Crystals of space group P6_3mc: lattice parameter a, formation energy and band gap

The following table covers 7 crystals of space group P6_3mc. Their lattice parameter a, formation energy and band gap are not measured values but results of MS-B86bl calculations that I carried out with VASP 6.6.1.

| crystal | a (Å) | formation energy (eV/atom) | band gap (eV) |
|---|---|---|---|
| TaNiGe | 4.08 | -0.3955 | 0.0 |
| MgAuAs | 4.31 | -0.3991 | 0.0 |
| HfNiGe | 4.06 | -0.7922 | 0.0 |
| YGaCO | 3.48 | -1.3227 | 1.8 |
| YInCO | 3.62 | -1.1094 | 1.2 |
| YAlCO | 3.45 | -1.6622 | 1.6 |
| NbNiGe | 4.08 | -0.4843 | 0.0 |

Crystals with a larger lattice parameter a mostly have a higher formation energy as well. Compared with TaNiGe, MgAuAs has a larger lattice parameter a, 4.31 Å against 4.08 Å. Its formation energy, however, is lower: -0.3991 eV/atom for MgAuAs and -0.3955 eV/atom for TaNiGe. For YAlCO 3.45 Å, YGaCO 3.48 Å, YInCO 3.62 Å, which varies only one element down a group of the periodic table, the lattice parameter a rises from each member to the next. Taking the 3 crystals that contain oxygen as a group, I obtain a mean lattice parameter a of 3.52 Å, against 4.13 Å for all other entries. MgAuAs has the largest lattice parameter a in the table, at 4.31 Å, while YAlCO has the smallest, at 3.45 Å.